This table contains calculated energy above the bulk and mean nearest-neighbour distance for 8 sheets that contain aluminium. Method: PET-OMAD-S+D3(BJ). Program: UPET.

```
crystal             form  energy above the bulk (J/m²)  mean nearest-neighbour distance (Å)
Al2GaInSe6      2 layers                         0.656                               2.4197
Mg2Al2Se5   single layer                         0.428                               2.4424
Al2SeS      single layer                         0.430                               2.3709
AlB3P2N2        2 layers                         0.507                               1.6114
Al2TeSe     single layer                         0.455                               2.5326
AlClO           2 layers                         0.308                               2.0046
NbAlBr2N2       2 layers                         0.570                               2.1739
AlCl3       single layer                         0.247                               2.3159
```

Of all entries, Al2TeSe has the largest mean nearest-neighbour distance, 2.5326 Å, and AlB3P2N2 the smallest mean nearest-neighbour distance, 1.6114 Å. Between energy above the bulk and mean nearest-neighbour distance there is no evident correlation here.